# Crystals of space group P1: volume per atom, effective electron mass and effective hole mass

Listed below are 10 crystals of space group P1 with their volume per atom, effective electron mass and effective hole mass, each worked out in VASP with r2SCAN.

```
crystal         volume per atom (Å³)  electron mass (mₑ)  hole mass (mₑ)
Cd4HgTe4Se                     33.98               0.065           0.162
Ba4SnPb3S8                     30.84               0.383           0.737
Ga2TeSe2                       27.61               0.179           0.366
AlIn3As2P2                     25.56               0.082           0.186
Al5Ga3In4As6P6                 23.28               0.171           0.274
ZrHf3Se8                       22.92               0.740           0.297
Li4Mg2Sn2SeS7                  22.69               0.472           0.914
Be2SiGeAs2P2                   18.18               0.311           0.275
Zn4PC4N7                       14.17               1.320           1.772
MgZn2CdO4                      13.44               0.236           0.782
```

The effective electron mass ranges from 0.065 mₑ for Cd4HgTe4Se up to 1.320 mₑ for Zn4PC4N7. If you sort the crystals by effective electron mass, the effective hole mass generally climbs along with it, if not at every single step.

ZrHf3Se8 goes against this: its effective electron mass is larger than that of MgZn2CdO4 (0.740 mₑ against 0.236 mₑ), yet its effective hole mass is smaller (0.297 mₑ against 0.782 mₑ). Be2SiGeAs2P2 is a further exception. Its effective electron mass is larger than that of Ga2TeSe2 (0.311 mₑ against 0.179 mₑ), yet its effective hole mass is smaller than that of Ga2TeSe2 (0.275 mₑ against 0.366 mₑ).